Bulk modulus, Young's modulus and volume per atom across a set of crystals of four elements

Below are the bulk modulus, Young's modulus and volume per atom of 11 crystals of four elements. All values come from calculations with PBE+D3(BJ) in the unnamed code.

| crystal | bulk modulus (GPa) | Young's modulus (GPa) | volume per atom (Å³) |
|---|---|---|---|
| GaIn3Se2S2 (Pm) | 28.9 | 41.3 | 26.48 |
| Al3GaTeSe3 (Cm) | 28.9 | 43.5 | 25.97 |
| Al2GaIn3Se6 (Cm) | 28.6 | 42.1 | 23.79 |
| ZrHf2Se2S4 (C2/m) | 37.1 | 64.8 | 22.71 |
| GeSnSe2S2 (Pm) | 37.2 | 55.0 | 22.43 |
| NbWTe2S2 (P3m1) | 50.9 | 53.7 | 21.21 |
| SiGe5AsP5 (Cm) | 42.7 | 83.3 | 20.08 |
| NbIr2BiS8 (Pmn2_1) | 46.6 | 62.2 | 19.91 |
| WMoSe2S2 (P-6m2) | 60.2 | 109.7 | 18.51 |
| NbWMo2S8 (P-6m2) | 61.5 | 100.6 | 17.64 |
| Ba2ScNbO6 (Fm-3m) | 152.3 | 237.1 | 13.95 |

The volume per atom and the bulk modulus tend to move in opposite directions: crystals with a larger volume per atom mostly show a lower bulk modulus. An exception is GaIn3Se2S2 against Al2GaIn3Se6: GaIn3Se2S2 has the larger volume per atom of the two (26.48 Å³ against 23.79 Å³), yet its bulk modulus of 28.9 GPa is higher than that of Al2GaIn3Se6 (28.6 GPa). The 3 crystals that contain gallium have a mean volume per atom of 25.41 Å³, the others one of 19.55 Å³. Among these crystals, GaIn3Se2S2 has the largest volume per atom, at 26.48 Å³, while Ba2ScNbO6 has the smallest, at 13.95 Å³.